Table of minimum direct gaps for crystals that contain lead

For 13 crystals that contain lead we calculated the minimum direct gaps with r2SCAN, using VASP, and the results are collected in the following table. The crystal structures had been relaxed with rev-vdW-DF2 before these calculations. The mean atomic mass in the table is not a result of the calculations. It follows directly from the formula. These calculations say nothing about whether every crystal here can be synthesised. Some of them are known only from calculations.

```
crystal	mean atomic mass (u)	minimum direct gap (eV)
MgCdPb2O4 (P4mm)	76.9	1.758
HgPb2I6 (P3m1)	152.9	1.808
TiPbSeC (R3m)	86.5	0.942
SnPbO2 (Cm)	89.5	1.813
ZnPb2I6 (P3m1)	137.9	2.213
SnPbI2Br2 (Pm)	123.3	2.129
ZnPb2O3 (P4/nmm)	88.0	1.559
ZrTi2Pb3O9 (P4mm)	63.5	2.375
ZrSn2Pb3O9 (P4mm)	72.9	3.107
PbSe (rock salt)	143.1	0.663
PbBr2 (Cmce)	122.3	2.966
SnPbO2 (Cmc2_1)	89.5	2.007
SnPbO2 (P4/nmm)	89.5	1.936
```

The minimum direct gap spans from 0.663 eV for PbSe to 3.107 eV for ZrSn2Pb3O9. The minimum direct gap does not follow the mean atomic mass in any obvious direction for this set.